We ran rSCAN calculations in GPAW for 10 crystals that contain zinc, and the table shows the resulting minimum direct gaps. We started from structures that had been relaxed with r2SCAN. The mean atomic mass column needs no calculation of its own, since the formula fixes it.

```
crystal,minimum direct gap (eV),mean atomic mass (u)
ZnCuAgSnS4 (I-4),0.32,60.5
Cu2ZnSnS4 (Pmn2_1),0.40,54.9
Zn3CdTe2S2 (Cmm2),1.14,78.5
ZnCdSe2 (P3m1),1.15,83.9
ZnCdTe2 (P3m1),1.21,108.2
Zn2SeS (P-6m2),1.47,60.4
Zn2CdTe3 (Cmc2_1),1.54,104.3
CdZnS2 (P3m1),1.75,60.5
Mg2ZnCd3Te6 (C222),1.76,101.4
Zn2CdS3 (Cmc2_1),2.24,56.6
```

In this table, minimum direct gap and mean atomic mass do not appear to be related in any clear way. CdZnS2 and Mg2ZnCd3Te6 have nearly the same minimum direct gap (1.75 eV and 1.76 eV), but their mean atomic masses clearly differ: 60.5 u against 101.4 u. Of all entries, ZnCuAgSnS4 has the smallest minimum direct gap and Zn2CdS3 the largest, at 0.32 eV and 2.24 eV respectively. Of the crystals in the table, 7 contain cadmium. Their mean minimum direct gap is 1.54 eV, while the rest average 0.73 eV.